## Crystals that contain carbon: Poisson's ratio and volume per atom

We calculated the Poisson's ratio and volume per atom of 13 crystals that contain carbon. The method was PET-OMat-S. The calculations ran in UPET.

```
crystal      structure  Poisson's ratio  volume per atom (Å³)
Ta2Si3C5           R3m           0.2781                  12.0
Fe3Co3Pb2C2      P-4m2           0.2798                  11.9
Hf3CN2            Immm           0.2367                  12.0
MnCoC2O6           R-3           0.2915                  10.2
Ge3C               R3m           0.2621                  17.6
Si5PbC6           P3m1           0.1909                  11.7
HfNb2CN2         P-3m1           0.2724                  11.5
Ta5WC6            C2/m           0.2716                  11.1
ZrAlC2            R-3m           0.3349                  11.5
HfCrSiC            R3m           0.3576                  13.3
ZrTi2CrC4         C2/m           0.2357                  10.5
Si9C              Imm2           0.2212                  18.0
HfTiC2          P4/mmm           0.2211                  11.5
```

No crystal in the table has a volume per atom above that of Si9C, which is 18.0 Å³. No crystal has one below that of MnCoC2O6, which is 10.2 Å³. Compare the Poisson's ratio with the volume per atom. No clear pattern appears. A similar Poisson's ratio does not mean a similar volume per atom. Si9C and HfTiC2 show this. Their Poisson's ratios are 0.2212 and 0.2211, their volumes per atom 18.0 Å³ and 11.5 Å³.

These calculations do not settle whether each crystal can be made. Several may exist only on paper.